**Calculated electron affinity, ionisation energy and surface energy of films with (010) faces**

CP2K calculations with PBEsol give the electron affinity, ionisation energy and surface energy listed here for 12 films with (010) faces.

\begin{tabular}{lrrrrr}
\hline
crystal & crystal structure & film & electron affinity (eV) & ionisation energy (eV) & surface energy (J/m²) \\
\hline
SnSiO4(010) & Cmmm & 12.9 Å & 6.086 & 7.511 & 1.19 \\
ZnCdO2(010) & Pmc2\_1 & 18.0 Å & 5.367 & 5.633 & 0.85 \\
V2CdO6(010) & C2/m & 3.6 Å & 4.923 & 7.441 & 0.46 \\
HfTiO4(010) & Pc & 15.8 Å & 4.886 & 8.005 & 0.85 \\
HfSnO4(010) & P2\_1/m & 5.2 Å & 4.854 & 6.301 & 1.78 \\
Ta2O5(010) & Cmmm & 13.1 Å & 4.673 & 5.625 & 0.77 \\
PdSeS(010) & P2\_12\_12\_1 & 5.8 Å & 4.525 & 5.247 & 0.45 \\
BaSn2PbS4(010) & C2/m & 10.5 Å & 3.073 & 3.883 & 0.50 \\
CsPbI3(010) & Pnma & 9.5 Å & 2.866 & 5.553 & 0.17 \\
RbPbI3(010) & Pnma & 9.5 Å & 2.825 & 5.444 & 0.19 \\
AlHO2(010) & Pnma & 5.7 Å & 2.799 & 7.188 & 1.57 \\
Y2ScAlN4(010) & C2/m & 8.1 Å & 2.478 & 3.085 & 2.33 \\
\hline
\end{tabular}

Of all crystals here, SnSiO4(010) has the largest electron affinity and Y2ScAlN4(010) the smallest. Crystals with a larger electron affinity mostly have a higher ionisation energy as well.

Compare PdSeS(010) and AlHO2(010): the electron affinity is larger for PdSeS(010) (4.525 eV, against 2.799 eV), but the ionisation energy is lower (5.247 eV, against 7.188 eV). Among the 7 crystals that contain oxygen, the mean electron affinity is 4.798 eV. Among the others it is 3.153 eV.